**Calculated band gaps for crystals that contain nitrogen**

The table below gives the band gaps of 11 crystals that contain nitrogen, calculated with LDA (VWN) in FLEUR. The geometries used here are not relaxed with the same method as the properties. They come from an earlier relaxation with PBE. Unlike the other columns, the mean atomic mass is taken from the formula rather than from the calculations.

```
crystal,structure,band gap (eV),mean atomic mass (u)
ZrWN2,R-3m,0.000,75.77
WMo3N4,Cmce,0.000,65.96
HfTiVN3,C2/m,0.000,53.22
Zr6CN5,C2/m,0.000,52.45
AlGaInN3,Imm2,0.948,42.26
TiCrN2,P4/mmm,0.000,31.97
AlGaInB3P3N3,P3,0.437,31.57
Sc8AlGaN10,R-3m,0.159,29.82
Sc5Al3N8,Pm,0.365,26.11
Si3N4,P6_3/m,4.084,20.04
B2PN,R3m,0.271,16.65
```

There is a general tendency for the band gap to be smaller where the mean atomic mass is higher, although the pattern is not strict. One departure from the trend involves AlGaInN3 and Sc8AlGaN10. The mean atomic mass is 42.26 u for AlGaInN3 and 29.82 u for Sc8AlGaN10, whereas the band gap is 0.948 eV and 0.159 eV respectively, so the band gap of AlGaInN3 is larger despite its higher mean atomic mass. AlGaInB3P3N3 and B2PN also run against the tendency, in that the higher mean atomic mass belongs to AlGaInB3P3N3 (31.57 u, against 16.65 u for B2PN), while the band gap of AlGaInB3P3N3, 0.437 eV, is larger than the 0.271 eV found for B2PN. The band gaps here, obtained with LDA (VWN), are likely to be smaller than measured values, as is usual for this method. Some of the crystals considered exist only on paper, and calculations of this type give no indication of whether all of them can be made.